## Point defects in crystals that contain copper: change in volume per atom and distance to the site's neighbours

Using the unnamed code with PBEsol, the change in volume per atom and distance to the site's neighbours were calculated for 9 point defects in crystals that contain copper, and the results are collected in the table below.

\begin{tabular}{lrrrr}
\hline
crystal & crystal structure & defect & change in volume (\%) & mean distance to neighbours (Å) \\
\hline
CdCu2GeS4 & Pmn2\_1 & As-doped, cell of 32 atoms & 0.92 & 2.396 \\
Sr2ZnCu2S2O2 & I4/mmm & 10\% Cl & 4.41 & 2.983 \\
LaCuO3 & R-3c & Zn-doped, cell of 40 atoms & 0.61 & 2.007 \\
AlCuO2 & P6\_3/mmc & Pd-doped, cell of 32 atoms & 0.56 & 1.978 \\
In2Cu2SeS3 & C2 & Cl-doped, cell of 32 atoms & 1.99 & 2.688 \\
Ni2Cu2N & P4/mmm & 8.33\% Al & 0.56 & 1.976 \\
Cu2ZnSnS4 & I-42m & Pt-doped, cell of 32 atoms & 0.16 & 2.324 \\
GaCuSe2 & I-42d & 6.25\% Cl & 1.10 & 2.537 \\
Cu3PSe4 & Pmn2\_1 & Pb-doped, cell of 32 atoms & 4.00 & 2.921 \\
\hline
\end{tabular}

Sr2ZnCu2S2O2 with 10% Cl has the largest change in volume per atom in the table (4.41 %), while the smallest change in volume per atom belongs to Pt-doped Cu2ZnSnS4 (0.16 %). The change in volume per atom and the distance to the site's neighbours seem to follow each other: in most cases, a crystal with a larger change in volume per atom also has a larger distance to the site's neighbours. Pd-doped AlCuO2 and Pt-doped Cu2ZnSnS4 go against this tendency. Pd-doped AlCuO2 has the larger change in volume per atom of the two (0.56 % against 0.16 %), but its distance to the site's neighbours (1.978 Å) is smaller than that of Pt-doped Cu2ZnSnS4 (2.324 Å).